### Computed volume per atom, shear modulus, maximum zone-centre phonon frequency without LO shift and longitudinal speed of sound in crystals that contain nickel

This table holds 14 crystals that contain nickel. The volume per atom, shear modulus, maximum zone-centre phonon frequency without LO shift and longitudinal speed of sound shown for each were calculated with MEAM in LAMMPS.

| crystal | volume per atom (Å³) | shear modulus (GPa) | max. phonon at Γ, no LO shift (cm⁻¹) | longitudinal speed of sound (km/s) |
|---|---|---|---|---|
| Co2Ni3 (Immm) | 10.99 | 89 | 328 | 6.00 |
| FeCoNi6 (Pmm2) | 11.14 | 85 | 299 | 5.85 |
| Fe2CoNi5 (Pmmm) | 11.25 | 92 | 305 | 6.05 |
| MnFe2Ni9 (P4/mmm) | 11.25 | 86 | 308 | 5.89 |
| MnFe2Co2Ni7 (P-4m2) | 11.26 | 85 | 300 | 5.94 |
| Mn2FeCo3Ni6 (Pmm2) | 11.26 | 78 | 306 | 5.86 |
| Fe2Co4Ni (C2/m) | 11.33 | 71 | 371 | 5.88 |
| Fe2CoNi2 (R-3m) | 11.34 | 70 | 278 | 5.82 |
| MnFeCoNi (P2/m) | 11.49 | 65 | 285 | 5.71 |
| MnFeNi2 (Pmmm) | 11.60 | 69 | 270 | 5.71 |
| Fe4Ni (R-3m) | 11.65 | 52 | 255 | 5.52 |
| Fe5Ni (C2/m) | 11.70 | 70 | 274 | 5.76 |
| Ni4Pd (R-3m) | 11.91 | 79 | 293 | 5.54 |
| Al2CoNi (P2_1) | 12.46 | 53 | 448 | 6.10 |

No crystal in the table has a longitudinal speed of sound above that of Al2CoNi (6.10 km/s) or below that of Fe4Ni (5.52 km/s). As a rule, where the longitudinal speed of sound is higher, the maximum zone-centre phonon frequency without LO shift is higher too. Among the exceptions I count Fe2CoNi5 and Fe2Co4Ni. Here the crystal with the higher longitudinal speed of sound, Fe2CoNi5 (6.05 km/s against 5.88 km/s), has the lower maximum zone-centre phonon frequency without LO shift (305 cm⁻¹ against 371 cm⁻¹).